**Minimum direct gaps across crystals that contain oxygen, as calculated**

The minimum direct gaps shown for these 11 crystals that contain oxygen are calculated values, obtained with PBE in CP2K. The atomic positions and cell shapes were taken from r2SCAN relaxations done beforehand. The mean atomic mass column is read off the formula, not computed in the runs.

| crystal | structure | minimum direct gap (eV) | mean atomic mass (u) |
|---|---|---|---|
| ZrHfPb2O6 | P4mm | 2.498 | 78.01 |
| Sr2ZrPbO6 | Fm-3m | 2.764 | 56.97 |
| SrTi2PbO6 | Fm-3m | 1.883 | 48.65 |
| Zr3HfO8 | P1 | 3.826 | 48.35 |
| Zr2HfTiO8 | I-42m | 3.586 | 44.73 |
| CaSn2O5 | Cmcm | 1.622 | 44.69 |
| WMo2TeO12 | P4 | 0.781 | 43.46 |
| LuYAl2O6 | I-42m | 3.822 | 41.38 |
| LaYAl2O6 | I-42m | 3.589 | 37.78 |
| KLaTi2O6 | P4/mmm | 2.036 | 36.97 |
| MgCo2O4 | Pmmn | 0.715 | 29.45 |

No clear link between mean atomic mass and minimum direct gap emerges from these rows. Across the table, minimum direct gaps run from 0.715 eV for MgCo2O4 to 3.826 eV for Zr3HfO8. SrTi2PbO6 and Zr3HfO8 have nearly the same mean atomic mass, 48.65 u and 48.35 u, yet their minimum direct gaps differ clearly: 1.883 eV against 3.826 eV.